## Crystals that contain scandium and their volume per atom, bulk modulus, shear modulus and density

Calculations with PET-MAD-S 1.6, run in UPET 0.3.1, provide the volume per atom, bulk modulus, shear modulus and density of the 16 crystals that contain scandium listed below.

```
crystal      structure  volume per atom (Å³)  bulk modulus (GPa)  shear modulus (GPa)  density (g/cm³)
ScAlIn2N4           Pm                13.880              152.05                 63.1            5.348
ScIn5N6           P31m                15.423              135.50                 52.8            6.308
Lu2ScTl9         P-3m1                25.330               51.02                 11.2           12.206
YScN2             C2/m                13.073              159.26                133.5            5.140
Sc2BiF9           Cmmm                18.752               80.95                 31.7            3.467
Sc2AlGa3As6       P31m                24.888               62.61                 19.2            4.312
YScInN3           Imm2                12.892              182.03                107.2            6.241
YSc2N3            Immm                12.466              172.08                142.0            4.903
LaSc3            Fm-3m                27.426               39.60                 14.2            4.144
Sc2AlInN4         Imma                10.920              207.11                143.8            5.469
Sc2Sb2Te5Se         Pm                31.023               27.74                 19.2            5.622
Na2LiSc3S6        P2/m                18.430               76.62                 52.8            2.854
ScTaP2        P6_3/mmc                17.122              135.61                 77.2            6.979
ScTi2N3           Immm                10.083              247.19                163.2            5.015
Sc2Sn2Te5           Cm                31.808               36.43                 23.2            5.599
ScAl2Ga3N6        P3m1                11.538              184.83                 84.5            4.703
```

The values of the volume per atom and the density vary independently of each other in this table, as far as can be seen. Density may be written as mean atomic mass divided by volume per atom, where a mass in u and a volume in Å³ give g/cm³ after multiplication by 1.6605. Among the crystals in the table, Lu2ScTl9 has the highest density, at 12.206 g/cm³, while Na2LiSc3S6 has the lowest, at 2.854 g/cm³.